For 14 crystals that contain sulfur the band gaps were computed with WC, using FLEUR, and the results are listed below. The atomic positions and cell shapes were taken from a prior LDA relaxation. Unlike the other columns, the mean atomic mass does not depend on the calculations. It is given by the formula.

```json
[
  {"crystal": "In2CS", "structure": "P3m1", "band gap (eV)": 0.000, "mean atomic mass (u)": 68},
  {"crystal": "Ge2SeS", "structure": "P4/mmm", "band gap (eV)": 0.000, "mean atomic mass (u)": 64},
  {"crystal": "Ag2S", "structure": "antifluorite", "band gap (eV)": 0.000, "mean atomic mass (u)": 83},
  {"crystal": "NaTaSO2", "structure": "P4/mmm", "band gap (eV)": 1.348, "mean atomic mass (u)": 54},
  {"crystal": "PbSnS2", "structure": "Pmm2", "band gap (eV)": 0.000, "mean atomic mass (u)": 98},
  {"crystal": "Al2CS", "structure": "R3m", "band gap (eV)": 0.746, "mean atomic mass (u)": 25},
  {"crystal": "ZnCdSeS", "structure": "R3m", "band gap (eV)": 1.118, "mean atomic mass (u)": 72},
  {"crystal": "Al2CS", "structure": "P3m1", "band gap (eV)": 1.569, "mean atomic mass (u)": 25},
  {"crystal": "InPS4", "structure": "I-4", "band gap (eV)": 2.242, "mean atomic mass (u)": 46},
  {"crystal": "SnPbSeS", "structure": "C2", "band gap (eV)": 0.000, "mean atomic mass (u)": 109},
  {"crystal": "CdZnS2", "structure": "P-4m2", "band gap (eV)": 1.441, "mean atomic mass (u)": 60},
  {"crystal": "SeS", "structure": "P4/mmm", "band gap (eV)": 0.000, "mean atomic mass (u)": 56},
  {"crystal": "Ga2CS", "structure": "P3m1", "band gap (eV)": 1.106, "mean atomic mass (u)": 46},
  {"crystal": "AlCdS2Cl", "structure": "P2/m", "band gap (eV)": 1.321, "mean atomic mass (u)": 48}
]
```

In most cases, a crystal whose mean atomic mass is higher has a band gap that is smaller. CdZnS2 goes against this. Its mean atomic mass is higher than that of Al2CS (R3m) (60 u against 25 u), yet its band gap is larger (1.441 eV against 0.746 eV).

The band gap decreases step by step along Al2CS (P3m1) 1.569 eV, Ga2CS 1.106 eV, In2CS 0.000 eV, where one element goes down the group. Splitting the table helps here: the 4 crystals that contain selenium average 0.280 eV in band gap, the others 0.977 eV. One thing to be aware of is that WC band gaps are usually smaller than measured band gaps.